## Data on transverse speed of sound, lattice parameter a and maximum zone-centre phonon frequency without LO shift for crystals with the Heusler structure

Calculations with MACE-MPA-0 in MACE give the transverse speed of sound, lattice parameter a and maximum zone-centre phonon frequency without LO shift of 11 crystals with the Heusler structure, collected in the table.

| crystal | transverse speed of sound (km/s) | a (Å) | max. phonon at Γ, no LO shift (cm⁻¹) |
|---|---|---|---|
| MnCo2Si | 3.7 | 5.6058 | 315 |
| VMn2Al | 3.7 | 5.7957 | 337 |
| TiAlRu2 | 3.6 | 6.1093 | 318 |
| MnInCo2 | 2.7 | 6.0226 | 221 |
| VAlCo2 | 2.7 | 5.7474 | 332 |
| TiFe2C | 2.6 | 5.3233 | 296 |
| CuRu2Sn | 2.6 | 6.2151 | 187 |
| MnMo2Si | 2.3 | 5.9856 | 280 |
| VMn2Tl | 2.3 | 6.2503 | 191 |
| MgNi2Ge | 2.2 | 5.9291 | 299 |
| Ac2ZnSn | 1.2 | 8.0469 | 101 |

Crystals with a higher maximum zone-centre phonon frequency without LO shift tend to have a higher transverse speed of sound as well. MgNi2Ge departs from this trend: its maximum zone-centre phonon frequency without LO shift of 299 cm⁻¹ exceeds the 187 cm⁻¹ of CuRu2Sn, yet its transverse speed of sound of 2.2 km/s is lower than the 2.6 km/s of CuRu2Sn.

A mean maximum zone-centre phonon frequency without LO shift of 329 cm⁻¹ is found for the 3 crystals that contain aluminium, against 236 cm⁻¹ for all others. The maximum zone-centre phonon frequency without LO shift spans from 101 cm⁻¹ for Ac2ZnSn to 337 cm⁻¹ for VMn2Al.